## Calculated density of states near the Fermi level and substitution energy of point defects in crystals that contain boron

For 17 point defects in crystals that contain boron, the density of states near the Fermi level and substitution energy were calculated with r2SCAN, using GPAW 26.7.0. The results are gathered in the table below.

| crystal | crystal structure | defect | DOS within 0.4 eV of the Fermi level (states/eV per atom) | substitution energy (eV) |
|---|---|---|---|---|
| YB2 | P6/mmm | Sc-doped, cell of 24 atoms | 0.291 | -0.497 |
| InBP2 | R3m | S-doped, cell of 28 atoms | 0.187 | -0.260 |
| KB6 | Pm-3m | Se-doped, cell of 28 atoms | 0.108 | -0.099 |
| HfB2 | P6/mmm | Sc-doped, cell of 24 atoms | 0.093 | 0.118 |
| MgHfB4 | Pmmm | Li-doped, cell of 24 atoms | 0.215 | 0.295 |
| MoB | Cmcm | Mn-doped, cell of 28 atoms | 0.410 | 0.354 |
| InB2As2P | P3m1 | Si-doped, cell of 24 atoms | 0.185 | 0.705 |
| SrHfB2C2 | P-3m1 | P-doped, cell of 24 atoms | 0.238 | 0.735 |
| ZrBeB | P-6m2 | Sc-doped, cell of 24 atoms | 0.400 | 0.850 |
| YB6 | Pm-3m | Lu-doped, cell of 56 atoms | 0.116 | 0.883 |
| MgAlB4 | Immm | Ga-doped, cell of 24 atoms | 0.133 | 1.444 |
| B4AsN3 | Pmm2 | Zn-doped, cell of 32 atoms | 0.034 | 1.838 |
| RuReB4 | P-6m2 | Cu-doped, cell of 24 atoms | 0.194 | 2.331 |
| B3PN2 | P3m1 | Ge-doped, cell of 24 atoms | 0.061 | 2.384 |
| MnB2 | P6/mmm | Zn-doped, cell of 24 atoms | 0.166 | 2.817 |
| MoB2 | P6/mmm | Cl-doped, cell of 24 atoms | 0.388 | 4.497 |
| RuB2 | Pmmn | Au-doped, cell of 24 atoms | 0.329 | 4.675 |

The substitution energy ranges from -0.497 eV for Sc-doped YB2 to 4.675 eV for Au-doped RuB2. Knowing the substitution energy of a crystal here tells us little about its density of states near the Fermi level. The defect energies are for neutral defects, with atoms taken from or returned to the pure elements.